This data set contains 10 crystals that contain indium. For each, VASP 6.6.1 with r2SCAN provides the calculated band gap and effective hole mass. A prior relaxation with PBEsol provides the crystal structures for these calculations.

```
crystal             band gap (eV)  hole mass (mₑ)
MgAlInO4 (R3m)              3.318           2.527
ScInCd3O6 (R3m)             0.975           1.221
Al3Ga4InSb8 (P1)            0.495           0.134
InBPN (R3m)                 0.305           0.247
NaInW2O8 (P2)               3.442           2.540
InBN2 (R-3m)                0.772           0.470
AlIn2SbAs2 (Imm2)           0.451           0.096
Al2InB5N8 (I-4m2)           3.587           0.870
LaScInN3 (I4mm)             0.461           0.477
Sr2NbInO6 (P4/mmm)          0.385           0.630
```

InBPN shows the smallest band gap (0.305 eV), while Al2InB5N8 shows the largest (3.587 eV). Crystals with a larger effective hole mass mostly have a larger band gap as well.

The tendency does not hold for Sr2NbInO6 and Al3Ga4InSb8. Although Sr2NbInO6 has a larger effective hole mass (0.630 mₑ, against 0.134 mₑ for Al3Ga4InSb8), its band gap of 0.385 eV is smaller than the 0.495 eV of Al3Ga4InSb8. One more exception comes from MgAlInO4 and Al2InB5N8. Although MgAlInO4 has the larger effective hole mass, 2.527 mₑ compared with 0.870 mₑ, its band gap of 3.318 eV is smaller than the 3.587 eV of Al2InB5N8.